Comparing crystals of space group I-42m by longitudinal speed of sound and birefringence

Below you will find 12 crystals of space group I-42m. Their longitudinal speed of sound and birefringence were calculated with PBEsol, and VASP was the program used. Remember that some of these crystals exist only on paper, and calculations of this kind do not show whether all of them can be made.

```
crystal     longitudinal speed of sound (km/s)  birefringence, extraordinary less ordinary index
Cs3NbO8                                  3.156                                           -0.0009
Rb2KTaO8                                 3.349                                            0.0003
Rb3NbO8                                  3.596                                           -0.0056
Mg2AlAgTe4                               3.642                                           -0.0519
K6ZnCdH10                                3.902                                            0.0222
NaMg2AlSe4                               4.050                                            0.0220
Mg2AlAgSe4                               4.276                                           -0.0624
KNa2AsO4                                 4.821                                            0.0090
Li3NbO4                                  5.711                                           -0.0131
HfZnGa2N4                                5.938                                            0.0570
Li3PO4                                   7.399                                            0.0062
Al2GaBN4                                10.052                                           -0.0510
```

Among these crystals, HfZnGa2N4 has the highest birefringence (0.0570). The lowest value, -0.0624, is found for Mg2AlAgSe4. Next, look at longitudinal speed of sound against birefringence. Here the values do not follow any clear pattern. If we average separately, the 4 crystals that contain aluminium reach a mean birefringence of -0.0358, and the rest reach 0.0094.